**Comparing gap between filled and empty levels and maximum atomic spin moment among point defects in crystals that contain oxygen**

The following table gives calculated values for the gap between filled and empty levels and maximum atomic spin moment of 10 point defects in crystals that contain oxygen. The calculations were carried out in CP2K with PBEsol. The crystal structures used here had previously been relaxed with r2SCAN.

\begin{tabular}{lrrrr}
\hline
crystal & crystal structure & defect & gap between filled and empty levels (eV) & max. spin moment of an atom (μB) \\
\hline
Li2ZrTeO6 & R3 & V-doped, cell of 40 atoms & 0.0 & 0.24 \\
PbTiO3 & P4mm & Ir-doped, cell of 40 atoms & 0.0 & 0.73 \\
SiO2 & P3\_221 & 11.1\% Sb & 0.7 & 0.49 \\
GeO2 & Pbcn & In-doped, cell of 24 atoms & 0.0 & 0.18 \\
ZnMoO4 & – & Li-doped, sheet, cell of 36 atoms & 0.0 & 0.08 \\
Si2N2O & Cmc2\_1 & V-doped, cell of 40 atoms & 0.4 & 1.03 \\
Zr2HfTiO8 & I-4 & Zr vacancy (4-fold site), cell of 23 atoms & 0.1 & 0.64 \\
Mg2ZnCdS2O2 & Pm & 12.5\% N & 0.2 & 0.77 \\
Mg2ZnO3 & P-3m1 & Zn vacancy, cell of 23 atoms & 0.0 & 0.26 \\
HfGeO4 & I4\_1/a & Ge vacancy, cell of 23 atoms & 0.4 & 0.78 \\
\hline
\end{tabular}

The maximum atomic spin moment ranges from 0.08 μB for Li-doped ZnMoO4 to 1.03 μB for V-doped Si2N2O. In most cases, a crystal whose gap between filled and empty levels is larger also has a maximum atomic spin moment that is larger. The tendency does not hold for every pair. Compare SiO2 with 11.1% Sb and Mg2ZnCdS2O2 with 12.5% N: SiO2 with 11.1% Sb has the larger gap between filled and empty levels (0.7 eV against 0.2 eV), while its maximum atomic spin moment is smaller (0.49 μB against 0.77 μB).